The net spin moments per atom of crystals of three elements

We calculated the net spin moments per atom for 7 crystals of three elements with PW91 in SIESTA. The results are given in the table. All crystal structures had been relaxed beforehand with LDA. Unlike the other columns, the mean atomic mass was not calculated but taken from the chemical formula.

```
crystal,structure,mean atomic mass (u),net moment per atom (μB)
CaMnO3,Pnma,29,0.600
Mn3FeNi12,P4/mmm,58,1.160
Mn3FePt12,P4/mmm,160,1.062
CoCuAg,I4mm,77,0.539
CaMnO3,cubic perovskite,29,0.600
CaMnO3,P6_3/mmc,29,0.600
FeCoNi,Imm2,58,1.585
```

- The largest net spin moment per atom in the table belonged to FeCoNi, at 1.585 μB, while CoCuAg had the smallest net spin moment per atom, at 0.539 μB.
- We found no clear connection between net spin moment per atom and mean atomic mass among these crystals.
- Taking only the 3 crystals that contain iron, we obtained a mean net spin moment per atom of 1.269 μB, compared with 0.585 μB for all others.